Maximum zone-centre phonon frequency without LO shift, volume per atom and formation energy for a set of crystals that contain platinum

PET-OMat-S calculations in UPET gave the maximum zone-centre phonon frequency without LO shift, volume per atom and formation energy listed here for 20 crystals that contain platinum. The mean atomic mass is not a calculated result but follows from the formula.

| crystal | structure | mean atomic mass (u) | max. phonon at Γ, no LO shift (cm⁻¹) | volume per atom (Å³) | formation energy (eV/atom) |
|---|---|---|---|---|---|
| CoNi2PtSi2 | P3m1 | 71.26 | 387 | 11.80 | -0.48 |
| Mn5Co4Pt | P4/mmm | 70.55 | 302 | 12.34 | -0.11 |
| FeCoNiPt | P2/m | 92.14 | 265 | 12.47 | -0.08 |
| Fe5Ni2Pd2Pt | P4mm | 80.45 | 267 | 12.56 | -0.08 |
| Ni2Pt | P-3m1 | 104.16 | 269 | 12.71 | -0.01 |
| CoPt | NiAs type | 127.01 | 230 | 13.58 | -0.04 |
| Al5Cu3Pt2 | P4/mmm | 71.57 | 363 | 13.97 | -0.49 |
| Fe3PdPt3 | R3 | 122.74 | 204 | 14.28 | -0.14 |
| PtRu3Si3Ge | Pm | 81.90 | 406 | 14.33 | -0.53 |
| CoPtRuSi6 | Imm2 | 58.18 | 430 | 14.54 | -0.42 |
| NiPt3Si4 | P2_1/m | 94.53 | 411 | 14.54 | -0.61 |
| Zn2AlPt3 | P4/mmm | 123.83 | 336 | 14.65 | -0.73 |
| NiAg2PtRu4 | P4/mmm | 109.22 | 249 | 14.81 | 0.62 |
| NiPd2PtSi2 | P-4m2 | 87.13 | 358 | 14.96 | -0.57 |
| PdPt2 | P-3m1 | 165.53 | 184 | 15.46 | -0.03 |
| Pt2WMo | P4/mmm | 167.49 | 207 | 15.48 | -0.23 |
| Al4Pt | Ccce | 60.60 | 339 | 17.85 | -0.39 |
| CrCd2NiPt2 | R3m | 120.94 | 169 | 19.93 | 0.23 |
| PdPt2Te3 | Cmc2_1 | 146.56 | 165 | 22.30 | -0.28 |
| KEuPt2As2 | P-3m1 | 121.84 | 211 | 24.95 | -0.77 |

The maximum zone-centre phonon frequency without LO shift is highest for CoPtRuSi6, at 430 cm⁻¹, and lowest for PdPt2Te3, at 165 cm⁻¹. The maximum zone-centre phonon frequency without LO shift mostly falls as the mean atomic mass rises: a higher mean atomic mass tends to come with a lower maximum zone-centre phonon frequency without LO shift.

NiPt3Si4 goes against this: its mean atomic mass is higher than that of Mn5Co4Pt (94.53 u against 70.55 u), yet its maximum zone-centre phonon frequency without LO shift is higher (411 cm⁻¹ against 302 cm⁻¹). CoPt and CrCd2NiPt2 likewise run against the trend, since the mean atomic mass of CoPt is higher, 127.01 u compared with 120.94 u, while its maximum zone-centre phonon frequency without LO shift is higher, 230 cm⁻¹ compared with 169 cm⁻¹. Similar in mean atomic mass, at 80.45 u and 81.90 u, Fe5Ni2Pd2Pt and PtRu3Si3Ge differ clearly in maximum zone-centre phonon frequency without LO shift, at 267 cm⁻¹ and 406 cm⁻¹.